**Density and volume per atom of elemental crystals**

Here the density and volume per atom of 8 elemental crystals are shown. Each value was calculated in VASP, with PBE+D3 as the method.

| crystal | structure | density (g/cm³) | volume per atom (Å³) |
|---|---|---|---|
| Au | fcc | 19.0 | 17.2 |
| Cu | fcc | 9.3 | 11.3 |
| Ni | fcc | 9.2 | 10.6 |
| Tm | bcc | 8.8 | 32.0 |
| Zr | bcc | 7.0 | 21.7 |
| Te | P4/nmm | 5.8 | 36.6 |
| Sr | I4_1/amd | 2.8 | 52.7 |
| Mg | hcp | 1.8 | 22.1 |

As a rule, crystals with a larger volume per atom are seen to have a lower density, although there are exceptions. An exception to this tendency is formed by Au and Ni. The volume per atom of Au is larger (17.2 Å³ against 10.6 Å³), yet its density (19.0 g/cm³) is higher than that of Ni (9.2 g/cm³).

Why is Au denser than Ni when its atoms occupy more space? The atoms of Au are heavier on average (196.97 u compared with 58.69 u), and this outweighs the larger volume. Another exception is seen when Te is compared with Mg. Although the volume per atom of Te is larger (36.6 Å³ versus 22.1 Å³), the density of Te is higher, with 5.8 g/cm³ against 1.8 g/cm³. Although Te has the larger volume per atom, it is the denser of the two. This is explained by the heavier atoms of Te: the mean atomic mass is 127.60 u, compared with 24.30 u for Mg. The lowest density in this set, 1.8 g/cm³, belongs to Mg, and the highest density, 19.0 g/cm³, belongs to Au.